This entry covers 7 crystals that contain aluminium. Their effective electron mass, elastic constant C13 and elastic constant C33 were calculated with WC, using SIESTA 5.4.2.

```
crystal,electron mass (mₑ),C13 (GPa),C33 (GPa)
InAlSb2 (I-42d),0.039,38,72
AlInAs2 (I-42d),0.055,50,94
Al2SbAs (P3m1),0.093,30,125
Al2SbAs (R3m),0.097,33,122
Al2AsP (R3m),0.313,40,150
AlF3 (ReO3 type),0.615,90,194
ScAlO3 (R-3),2.696,121,321
```

The elastic constant C33 is highest for ScAlO3, with 321 GPa. It is lowest for InAlSb2, with 72 GPa. A higher elastic constant C33 usually goes with a larger effective electron mass here. This is a tendency, not a strict rule.

Al2SbAs (P3m1) has a higher elastic constant C33 than Al2SbAs (R3m), at 125 GPa against 122 GPa. Yet its effective electron mass is smaller, at 0.093 mₑ against 0.097 mₑ. Averaged over the 3 crystals that contain antimony, the elastic constant C33 is 106 GPa. Averaged over all others, it is 190 GPa.